**Results for crystals of space group Im-3m: orbital moment of the most magnetic element and lattice parameter a**

For 6 crystals of space group Im-3m, the table shows orbital moment of the most magnetic element and lattice parameter a. These are results of PBEsol calculations run in VASP.

\begin{tabular}{lrr}
\hline
crystal & orbital moment of the most magnetic element (μB) & a (Å) \\
\hline
TaNb3Fe12 & 0.043 & 7.24 \\
MnGa4 & -0.007 & 5.52 \\
Mn3FeIr12 & 0.128 & 7.55 \\
Mn12AlGa3 & 0.008 & 7.17 \\
Mn12Al3Ga & 0.009 & 7.18 \\
Ta3NbFe12 & 0.046 & 7.25 \\
\hline
\end{tabular}

There is no exception: the lattice parameter a follows the order of the orbital moment of the most magnetic element throughout.